## Mean nearest-neighbour distance and density of crystals of space group Pm-3m that contain sulfur

In the table, 15 crystals of space group Pm-3m that contain sulfur are given with their mean nearest-neighbour distance and density, which were obtained from PBE calculations in CP2K 2026.2. No calculation is needed for the mean atomic mass, which is given by the formula.

```
crystal  mean nearest-neighbour distance (Å)  density (g/cm³)  mean atomic mass (u)
LaLu3S4                                 2.77              7.8                  99.0
Pb4Se3S                                 3.10              7.7                 137.2
Pb4Te3S                                 3.23              7.6                 155.5
Pb4SeS3                                 3.03              7.5                 125.5
Pb4TeS3                                 3.10              7.4                 131.6
La3LuS4                                 2.89              6.2                  90.0
Ge4Te3S                                 2.96              5.7                  88.2
Ge4TeS3                                 2.82              4.8                  64.3
Ba3SiS                                  3.24              3.6                  94.4
Ca4Se3S                                 2.96              3.4                  53.7
S                                       2.58              3.1                  32.1
Ca4SeS3                                 2.90              2.9                  41.9
Ca3GeS                                  2.87              2.5                  45.0
Na8SO3                                  2.52              2.2                  22.0
Na8S3O                                  2.63              1.9                  24.7
```

For Ba3SiS, a mean nearest-neighbour distance of 3.24 Å is calculated, which is the largest in the table. The smallest mean nearest-neighbour distance is that of Na8SO3, 2.52 Å. When the crystals are compared by mean atomic mass, those with the higher values are mostly found to have a larger mean nearest-neighbour distance too. An exception is found for LaLu3S4 and Ca4Se3S: the mean atomic mass of LaLu3S4 is higher (99.0 u against 53.7 u), yet its mean nearest-neighbour distance is smaller (2.77 Å against 2.96 Å).